Table of mean nearest-neighbour distance and density for crystals that contain silicon

This table collects calculated mean nearest-neighbour distance and density for 12 crystals that contain silicon, obtained with PBEsol in VASP. Whether all of these crystals can be made is not shown by the calculations. Some exist only on paper.

```json
[
  {"crystal": "Ni4Si3Ge", "structure": "P2_1", "mean nearest-neighbour distance (Å)": 2.28, "density (g/cm³)": 6.694},
  {"crystal": "Si3SnSe8", "structure": "P-4", "mean nearest-neighbour distance (Å)": 2.31, "density (g/cm³)": 4.302},
  {"crystal": "SiGeSn2S8", "structure": "Imm2", "mean nearest-neighbour distance (Å)": 2.34, "density (g/cm³)": 3.932},
  {"crystal": "PtIr3Ru2Si3", "structure": "Amm2", "mean nearest-neighbour distance (Å)": 2.36, "density (g/cm³)": 14.157},
  {"crystal": "ZrCo2Si6", "structure": "Immm", "mean nearest-neighbour distance (Å)": 2.37, "density (g/cm³)": 4.961},
  {"crystal": "SiGe", "structure": "C2/c", "mean nearest-neighbour distance (Å)": 2.38, "density (g/cm³)": 3.929},
  {"crystal": "CdAg2SiSe4", "structure": "I-42m", "mean nearest-neighbour distance (Å)": 2.42, "density (g/cm³)": 5.579},
  {"crystal": "SiGe7", "structure": "Cm", "mean nearest-neighbour distance (Å)": 2.43, "density (g/cm³)": 4.983},
  {"crystal": "NbV4Si3", "structure": "I4/mcm", "mean nearest-neighbour distance (Å)": 2.44, "density (g/cm³)": 5.906},
  {"crystal": "LaFeSi", "structure": "P4/nmm", "mean nearest-neighbour distance (Å)": 2.53, "density (g/cm³)": 6.440},
  {"crystal": "La4MnFeCo2Si4", "structure": "I-42m", "mean nearest-neighbour distance (Å)": 2.54, "density (g/cm³)": 6.473},
  {"crystal": "Y2SiGe", "structure": "Amm2", "mean nearest-neighbour distance (Å)": 2.75, "density (g/cm³)": 5.377}
]
```

The values of density span from 14.157 g/cm³ for PtIr3Ru2Si3 down to 3.929 g/cm³ for SiGe. Sorting by the mean nearest-neighbour distance gives no clear order in the density. With a mean nearest-neighbour distance of 2.36 Å, PtIr3Ru2Si3 is close to ZrCo2Si6 at 2.37 Å. The density of PtIr3Ru2Si3, 14.157 g/cm³, differs clearly from the 4.961 g/cm³ of ZrCo2Si6.